Table: band gaps of crystals that contain lutetium

The table below lists the band gaps of 9 crystals that contain lutetium, calculated with PBEsol in GPAW. Before these calculations, all structures were relaxed using PBE. Note the mean atomic mass column: it comes straight from the formula rather than from the calculations.

| crystal | structure | mean atomic mass (u) | band gap (eV) |
|---|---|---|---|
| LuFe2B2 | I4/mmm | 62 | 0.000 |
| LuScO3 | R32 | 54 | 4.243 |
| La2LuTaO7 | Cmmm | 68 | 2.880 |
| La2LuScO6 | Pm | 59 | 3.617 |
| LuAl3O6 | R3 | 35 | 4.780 |
| LuAl3O6 | Cm | 35 | 3.822 |
| Lu3GaO6 | Cm | 69 | 2.623 |
| LaLuSc2O6 | R32 | 50 | 3.698 |
| LuInO3 | R32 | 68 | 2.138 |

The band gap ranges from 0.000 eV for LuFe2B2 to 4.780 eV for LuAl3O6 (R3). Crystals with a higher mean atomic mass tend to have a smaller band gap, although the trend is not perfect. The trend does not hold everywhere. Compare Lu3GaO6 and LuFe2B2, with a mean atomic mass of 69 u and 62 u respectively. Although Lu3GaO6 has the higher mean atomic mass, its band gap of 2.623 eV is larger than the 0.000 eV found for LuFe2B2.

With PBEsol, calculated band gaps generally come out smaller than those measured. Not all of these crystals are necessarily obtainable in practice. Some exist only on paper, and calculations like these cannot settle the question.